Summary of volume per atom and net spin moment per atom across crystals of three elements

Calculated volume per atom and net spin moment per atom for 10 crystals of three elements are tabulated here. Method: PBE, program: SIESTA 5.4.2. The mean atomic mass follows directly from the formula and is not a calculated value.

```
crystal             volume per atom (Å³)  mean atomic mass (u)  net moment per atom (μB)
MnHgSe2 (R3m)                       28.2                   103                      1.25
MnZnSe2 (R3m)                       25.1                    70                      1.25
RbNiCl3 (P6_3/mmc)                  24.7                    50                      0.40
CaVCl5 (C2/c)                       24.7                    38                      0.29
FeIr2Sn3 (Cmmm)                     20.0                   133                      0.39
MgMnS2 (Cm)                         18.2                    36                      1.25
KCoF3 (P4/mmm)                      13.9                    31                      0.00
Zn2CoMo (P4/mmm)                    13.7                    71                      0.43
CrWO6 (P4/mmm)                      13.1                    41                      0.03
CrIrO4 (Cmmm)                       10.3                    51                      0.00
```

Of all entries, MnHgSe2 has the largest volume per atom at 28.2 Å³, while CrIrO4 has the smallest at 10.3 Å³. Crystals with a larger net spin moment per atom mostly have a larger volume per atom. Zn2CoMo and CaVCl5 run against this: Zn2CoMo has the larger net spin moment per atom (0.43 μB against 0.29 μB), yet its volume per atom is smaller, 13.7 Å³ against 24.7 Å³. Averaged over the 3 crystals that contain manganese, the volume per atom is 23.8 Å³, against 17.2 Å³ for the remaining ones.